### Computed formation energies for crystals of two elements

The values below are calculated with PBE in VASP 6.6.1 and cover the formation energies of 8 crystals of two elements. Unlike the other columns, the mean atomic mass comes directly from the formula rather than from the calculations.

```
crystal  structure  formation energy (eV/atom)  mean atomic mass (u)
ZrTa2       I4/mmm                       0.089                151.04
Na3Hg2      P4/mbm                      -0.208                 94.03
MgIn3       P4/mmm                      -0.039                 92.19
TiCd2     P6_3/mmc                       0.171                 90.90
HfAl2     P6_3/mmc                      -0.446                 77.48
NiSi     CsCl type                      -0.283                 43.39
NbO2      I4_1/amd                      -2.550                 41.63
CrB4          Pnnm                      -0.311                 19.05
```

- Crystals with a higher mean atomic mass tend to have a higher formation energy as well, although the trend is not strict.
- Compared with TiCd2, Na3Hg2 has a higher mean atomic mass (94.03 u against 90.90 u) but a lower formation energy (-0.208 eV/atom against 0.171 eV/atom), contrary to the trend.
- The highest formation energy belongs to TiCd2, with 0.171 eV/atom. At the other end, the formation energy of NbO2 is lowest, with -2.550 eV/atom.